Minimum direct gaps of crystals of two elements

This table holds calculated values of the minimum direct gaps for 10 crystals of two elements. The calculations were done in GPAW at the PBE level. Before these calculations, the structures were relaxed with a different method, r2SCAN. The mean atomic mass follows from the formula and does not depend on the calculations.

| crystal | structure | mean atomic mass (u) | minimum direct gap (eV) |
|---|---|---|---|
| Si7Sn | Cm | 39 | 0.4 |
| SiGe | P-6m2 | 50 | 0.5 |
| CrSi2 | P6_422 | 36 | 0.5 |
| Si7Ge | I-42m | 34 | 0.8 |
| Bi2O3 | P-42_1c | 93 | 1.7 |
| BCl3 | P6_3/m | 29 | 1.7 |
| TlCl | CsCl type | 120 | 2.0 |
| SnO2 | Cc | 50 | 2.3 |
| BeSe | P4_2/mnm | 44 | 4.2 |
| CaCl2 | Pnnm | 37 | 5.4 |

- The largest minimum direct gap in the table belongs to CaCl2 (5.4 eV). The smallest minimum direct gap belongs to Si7Sn (0.4 eV).
- If we compare the minimum direct gap with the mean atomic mass, no consistent pattern appears for these crystals.
- For the 4 crystals that contain silicon, the mean minimum direct gap comes to 0.6 eV. The remaining crystals average 2.9 eV.